Using VASP and r2SCAN+rVV10, we obtained the elastic constant C44, band gap, elastic constant C11 and density of states near the Fermi level of 6 crystals that contain oxygen, listed in the table that follows.

```json
[
  {"crystal": "TiO", "structure": "Pm-3m", "C44 (GPa)": 33.00, "band gap (eV)": 0.00, "C11 (GPa)": 274.0, "DOS within 0.2 eV of the Fermi level (states/eV per atom)": 0.82},
  {"crystal": "La3InO", "structure": "Pm-3m", "C44 (GPa)": 39.36, "band gap (eV)": 0.00, "C11 (GPa)": 133.1, "DOS within 0.2 eV of the Fermi level (states/eV per atom)": 0.57},
  {"crystal": "Y3InO", "structure": "Pm-3m", "C44 (GPa)": 53.88, "band gap (eV)": 0.00, "C11 (GPa)": 157.5, "DOS within 0.2 eV of the Fermi level (states/eV per atom)": 0.58},
  {"crystal": "NbO", "structure": "Pm-3m", "C44 (GPa)": 124.97, "band gap (eV)": 0.00, "C11 (GPa)": 577.8, "DOS within 0.2 eV of the Fermi level (states/eV per atom)": 0.33},
  {"crystal": "SnO", "structure": "P4/nmm", "C44 (GPa)": 33.04, "band gap (eV)": 0.00, "C11 (GPa)": 109.1, "DOS within 0.2 eV of the Fermi level (states/eV per atom)": 0.03},
  {"crystal": "InAgO", "structure": "P4/mmm", "C44 (GPa)": 5.97, "band gap (eV)": 0.00, "C11 (GPa)": 97.5, "DOS within 0.2 eV of the Fermi level (states/eV per atom)": 0.16}
]
```

As a rule, though not a strict one, the elastic constant C44 increases along with the elastic constant C11. The trend does not hold for TiO and La3InO. Although the elastic constant C11 of TiO is higher (274.0 GPa versus 133.1 GPa), its elastic constant C44 (33.00 GPa) is lower than that of La3InO (39.36 GPa).